VASP calculations with optPBE-vdW provided the lattice parameter b, density and band gap of the 8 crystals of space group Amm2 in the table.

| crystal | b (Å) | density (g/cm³) | band gap (eV) |
|---|---|---|---|
| ZrVW2N2 | 7.15 | 11.414 | 0.00 |
| ZrNbW2N2 | 7.06 | 11.621 | 0.00 |
| ZrW2MoN2 | 7.08 | 11.945 | 0.00 |
| ZrTiW2N2 | 7.09 | 11.007 | 0.00 |
| Zn4AlGaAg2Se8 | 8.36 | 5.032 | 0.72 |
| BaTiO3 | 5.77 | 5.791 | 2.24 |
| Sc3AlN4 | 8.28 | 3.204 | 2.32 |
| ScAl3N4 | 7.64 | 3.126 | 3.08 |

The table shows a tendency for the density and the band gap to vary in opposite directions. Although BaTiO3 has a higher density than Zn4AlGaAg2Se8 (5.791 g/cm³ and 5.032 g/cm³), its band gap of 2.24 eV is larger than the 0.72 eV of Zn4AlGaAg2Se8.